**Band gaps of crystals of two elements**

In this section I turn to 6 crystals of two elements. Their band gaps, as listed below, come from calculations with PBE+D3(BJ) that I carried out in Quantum ESPRESSO 7.5. The atomic positions and cell shapes are those obtained by an earlier relaxation with PBE. The mean atomic mass in the table is not a result of the calculations. It follows directly from the chemical formula.

| crystal | mean atomic mass (u) | band gap (eV) |
|---|---|---|
| Si3N4 (Fd-3m) | 20.04 | 3.344 |
| Ge3N4 (Fd-3m) | 39.13 | 1.906 |
| Sn3N4 (Fd-3m) | 58.88 | 0.228 |
| SrSn2 (P4_332) | 108.35 | 0.000 |
| CaGe2 (R-3m) | 61.78 | 0.000 |
| Al5Cd (P2/m) | 41.22 | 0.000 |

Along Si3N4 3.344 eV, Ge3N4 1.906 eV, Sn3N4 0.228 eV, with one element replaced by the next one down its group each time, the band gap decreases without interruption. There is a tendency, though not a strict one, for the band gap to decrease as the mean atomic mass increases. I note an exception in Sn3N4 and Al5Cd. Although Sn3N4 has a higher mean atomic mass (58.88 u) than Al5Cd (41.22 u), its band gap of 0.228 eV is larger than the 0.000 eV found for Al5Cd. Averaged over the 3 crystals that contain nitrogen, the band gap is 1.826 eV. For the remaining crystals the mean is 0.000 eV.